## Calculated Poisson's ratio, Young's modulus, density and elastic constant C13 for crystals of space group P-4m2

The table below lists the Poisson's ratio, Young's modulus, density and elastic constant C13 of 9 crystals of space group P-4m2, calculated with PET-MAD-S 1.6 in UPET 0.3.1.

| crystal | Poisson's ratio | Young's modulus (GPa) | density (g/cm³) | C13 (GPa) |
|---|---|---|---|---|
| SiGeSn6 | 0.293 | 56.5 | 5.31 | 35.4 |
| In4Sb3P | 0.294 | 58.9 | 5.48 | 37.8 |
| GaAlSb2 | 0.272 | 68.4 | 4.83 | 38.0 |
| Ca3Hf3Si2C2 | 0.215 | 166.1 | 6.35 | 40.5 |
| Ga3AlAs4 | 0.242 | 100.1 | 4.87 | 46.4 |
| Ge3C | 0.253 | 153.0 | 5.65 | 72.0 |
| Co2NCl | 0.375 | 88.1 | 5.60 | 90.5 |
| ScInN2 | 0.338 | 131.8 | 5.16 | 116.5 |
| SiGeC6 | 0.158 | 582.3 | 4.34 | 152.9 |

The Young's modulus is highest for SiGeC6, where it reaches 582.3 GPa, and lowest for SiGeSn6, where it comes to 56.5 GPa. The table suggests that the elastic constant C13 generally follows the Young's modulus: crystals whose Young's modulus is higher mostly have an elastic constant C13 that is higher too. Ca3Hf3Si2C2 is one case that doesn't fit. Its Young's modulus of 166.1 GPa is higher than the 88.1 GPa of Co2NCl. Its elastic constant C13 of 40.5 GPa is lower than the 90.5 GPa of Co2NCl. For the 3 crystals that contain carbon, the mean Young's modulus is 300.5 GPa, and for all the others it is 84.0 GPa.